The table below lists the volume per atom and effective hole mass of 6 crystals of 5 elements, all calculated with revTPSS in VASP 6.6.1.

| crystal | structure | volume per atom (Å³) | hole mass (mₑ) |
|---|---|---|---|
| Ga6In2SbAsP6 | P1 | 22.9 | 0.1 |
| Al2In2SbAsP2 | Pm | 25.8 | 0.2 |
| Al3InSbAsP2 | Pm | 24.5 | 0.2 |
| Ti2PdPtSiGe | Pmm2 | 16.9 | 0.8 |
| Ti2PdPtSiGe | P-4m2 | 16.9 | 0.8 |
| BaSrZnTeO6 | F-43m | 13.2 | 1.1 |

For the volume per atom, the extremes are Al2In2SbAsP2 (25.8 Å³) and BaSrZnTeO6 (13.2 Å³), the former being the largest and the latter the smallest. As a general trend, a crystal with a larger volume per atom tends to have a smaller effective hole mass. One case running against this is Al2In2SbAsP2, whose volume per atom (25.8 Å³) exceeds that of Ga6In2SbAsP6 (22.9 Å³) while its effective hole mass (0.2 mₑ) is larger than that of Ga6In2SbAsP6 (0.1 mₑ).